Crystals of space group Imm2 compared by effective hole mass, effective electron mass, volume per atom and minimum direct gap

For 6 crystals of space group Imm2, the effective hole mass, effective electron mass, volume per atom and minimum direct gap were calculated in VASP 6.6.1 at the PBE level and are listed below. These results say nothing about whether each crystal can be made. Several of the candidates exist only on paper.

| crystal | hole mass (mₑ) | electron mass (mₑ) | volume per atom (Å³) | minimum direct gap (eV) |
|---|---|---|---|---|
| Zn3TeSeS | 0.23 | 0.102 | 24.3 | 0.981 |
| Mg3Zn5O8 | 0.94 | 0.251 | 12.9 | 1.647 |
| Ga5SbP4 | 0.28 | 0.070 | 22.4 | 0.487 |
| Sn2Pb4Bi2O13 | 1.78 | 0.615 | 15.6 | 1.232 |
| Al2Ga3Sb2As3 | 0.26 | 0.032 | 26.1 | 0.330 |
| Y2Sc3In2N7 | 0.46 | 0.313 | 12.9 | 0.976 |

As a general tendency, a larger volume per atom goes with a smaller effective electron mass in this table. Against the tendency, Sn2Pb4Bi2O13 shows a larger volume per atom than Mg3Zn5O8 (15.6 Å³ vs. 12.9 Å³), while its effective electron mass is larger (0.615 mₑ vs. 0.251 mₑ).